Each row is one of 10 crystals that contain hafnium, and the columns give its mean nearest-neighbour distance and density of states near the Fermi level as calculated with PBE using CP2K 2026.2.

| crystal | mean nearest-neighbour distance (Å) | DOS within 0.2 eV of the Fermi level (states/eV per atom) |
|---|---|---|
| ScHfN2 (P4/nmm) | 2.21 | 0.2 |
| Hf5CN4 (R-3m) | 2.26 | 0.3 |
| ZrHfNbN3 (Imm2) | 2.23 | 0.3 |
| HfTi2CN2 (P3m1) | 2.17 | 0.4 |
| HfTiCO (P4/mmm) | 2.21 | 0.4 |
| HfTi3N4 (C2/m) | 2.11 | 0.4 |
| HfAl3 (Cu3Au type) | 2.89 | 0.4 |
| HfAlCoRh (P4mm) | 2.63 | 0.6 |
| Hf2TiMoSi4 (Pmmm) | 2.61 | 0.6 |
| HfSeSN2 (I-4m2) | 2.15 | 0.6 |

Among these crystals, HfTi3N4 has the smallest mean nearest-neighbour distance (2.11 Å) and HfAl3 the largest (2.89 Å). Compare the density of states near the Fermi level and mean nearest-neighbour distance columns: no clear pattern links them.